Summary: heat capacity at 300 K, longitudinal speed of sound and basal-plane thermal expansion coefficient at 300 K of crystals that contain hafnium

Using VASP 6.6.1 with PBEsol, I calculated the heat capacity at 300 K, longitudinal speed of sound and basal-plane thermal expansion coefficient at 300 K of 11 crystals that contain hafnium, and these are the values. The mean atomic mass is not a calculated result but follows from the formula.

| crystal | isobaric heat capacity at 300 K (J/(K·mol of atoms)) | longitudinal speed of sound (km/s) | basal-plane thermal expansion coefficient at 300 K (×10⁻⁶/K) | mean atomic mass (u) |
|---|---|---|---|---|
| ZrHf3N4 (P4/mmm) | 20.0 | 6.441 | 6.3 | 85 |
| HfSiS (P4/nmm) | 22.2 | 5.934 | 7.4 | 80 |
| HfTa3C4 (P4/mmm) | 18.8 | 6.575 | 5.8 | 96 |
| HfTaN2 (P-3m1) | 20.5 | 6.362 | 9.3 | 97 |
| HfSnSe (P4/nmm) | 24.6 | 4.298 | 12.9 | 125 |
| ZrHf2C3 (P-3m1) | 18.9 | 6.738 | 5.4 | 81 |
| ZrHfO4 (I4_1/a) | 19.3 | 5.958 | 9.0 | 56 |
| Hf3TiN4 (P4/mmm) | 19.9 | 6.540 | 6.9 | 80 |
| HfSiC2 (P3m1) | 17.1 | 5.887 | 5.5 | 58 |
| Hf2Ge (I4/mcm) | 24.3 | 4.684 | 6.7 | 143 |
| HfSiO (P4/nmm) | 21.5 | 5.998 | 13.8 | 74 |

Crystals with a larger basal-plane thermal expansion coefficient at 300 K mostly have a higher heat capacity at 300 K as well. Compared with Hf2Ge, HfTaN2 has a larger basal-plane thermal expansion coefficient at 300 K (9.3 ×10⁻⁶/K against 6.7 ×10⁻⁶/K) and still a heat capacity at 300 K that is lower (20.5 J/(K·mol of atoms) against 24.3 J/(K·mol of atoms)). Taking the 3 crystals that contain carbon separately, I get a mean basal-plane thermal expansion coefficient at 300 K of 5.6 ×10⁻⁶/K. The other crystals average 9.0 ×10⁻⁶/K. The largest basal-plane thermal expansion coefficient at 300 K I found is that of HfSiO (13.8 ×10⁻⁶/K). The smallest basal-plane thermal expansion coefficient at 300 K is that of ZrHf2C3 (5.4 ×10⁻⁶/K).